## Results for crystals that contain germanium: Debye temperature and bulk modulus

Listed here are the Debye temperature and bulk modulus of 10 crystals that contain germanium. Each value was computed with PET-OMAD-S in UPET.

```json
[
  {"crystal": "PdSiGe", "structure": "P31m", "elastic Debye temperature (K)": 305.40, "bulk modulus (GPa)": 109.4},
  {"crystal": "Sc2Ge", "structure": "P6_3/mmc", "elastic Debye temperature (K)": 375.27, "bulk modulus (GPa)": 79.7},
  {"crystal": "Ge3Sn2Te2Se3", "structure": "R3m", "elastic Debye temperature (K)": 201.81, "bulk modulus (GPa)": 39.7},
  {"crystal": "PdRuGe2", "structure": "Pmc2_1", "elastic Debye temperature (K)": 377.12, "bulk modulus (GPa)": 164.0},
  {"crystal": "GeSe", "structure": "rock salt", "elastic Debye temperature (K)": 281.76, "bulk modulus (GPa)": 70.5},
  {"crystal": "GeSn2Te4", "structure": "C2/m", "elastic Debye temperature (K)": 196.28, "bulk modulus (GPa)": 40.8},
  {"crystal": "SiGe9", "structure": "I-4m2", "elastic Debye temperature (K)": 334.15, "bulk modulus (GPa)": 66.9},
  {"crystal": "Ge2SnPbBi4Te10", "structure": "P1", "elastic Debye temperature (K)": 155.60, "bulk modulus (GPa)": 30.5},
  {"crystal": "Si4Ge5Sn", "structure": "Imm2", "elastic Debye temperature (K)": 346.14, "bulk modulus (GPa)": 69.7},
  {"crystal": "K4Na4Si3GeAs8", "structure": "C2", "elastic Debye temperature (K)": 189.36, "bulk modulus (GPa)": 23.4}
]
```

The Debye temperature ranges from 155.60 K for Ge2SnPbBi4Te10 to 377.12 K for PdRuGe2. Crystals with a higher bulk modulus mostly have a higher Debye temperature too.

Not every pair fits. For PdSiGe the bulk modulus is 109.4 GPa, for Si4Ge5Sn it is 69.7 GPa, so PdSiGe has the higher bulk modulus. Its Debye temperature, 305.40 K, is still lower than that of Si4Ge5Sn, 346.14 K. GeSe and SiGe9 likewise do not follow the tendency. With 70.5 GPa, the bulk modulus of GeSe is higher than the 66.9 GPa of SiGe9. Its Debye temperature of 281.76 K is nonetheless lower than 334.15 K. Of these crystals, 3 contain tellurium. Their mean Debye temperature is 184.56 K, against 315.60 K for the others.